**Table of band gaps for crystals of space group P4/mmm that contain oxygen**

Below are 13 crystals of space group P4/mmm that contain oxygen. Their band gaps were computed at the HSE03 level with the unnamed code. The crystal structures were relaxed beforehand with PBEsol. Note on the mass column: it comes from the formula alone, not from the calculations.

```
crystal    mean atomic mass (u)  band gap (eV)
BaCaNb2O6                 45.92          0.000
Ca2TiCrO6                 27.60          0.000
SrCaRu2O6                 42.58          0.000
Ba2NbInO6                 57.84          0.993
Mg2ZrHfO6                 41.43          1.807
TiSnPb2O6                 67.70          2.824
SrTi2PbO6                 48.65          3.017
Sr2ZrTiO6                 41.03          3.095
LiLaTi2O6                 33.76          3.278
Mg3ZnO4                   25.29          4.264
Ba2ZrHfO6                 64.04          4.612
Sr2ZrHfO6                 54.09          4.786
Ca2ZrHfO6                 44.59          4.801
```

In the series Mg2ZrHfO6 1.807 eV, Ca2ZrHfO6 4.801 eV, Sr2ZrHfO6 4.786 eV, Ba2ZrHfO6 4.612 eV, one element steps down its group in the periodic table. The band gap changes direction along the way. We look for a trend between the band gap and the mean atomic mass. This table shows none. Of the crystals in the table, 4 contain hafnium. Their average band gap is 4.002 eV. For the remaining crystals the average is 1.941 eV.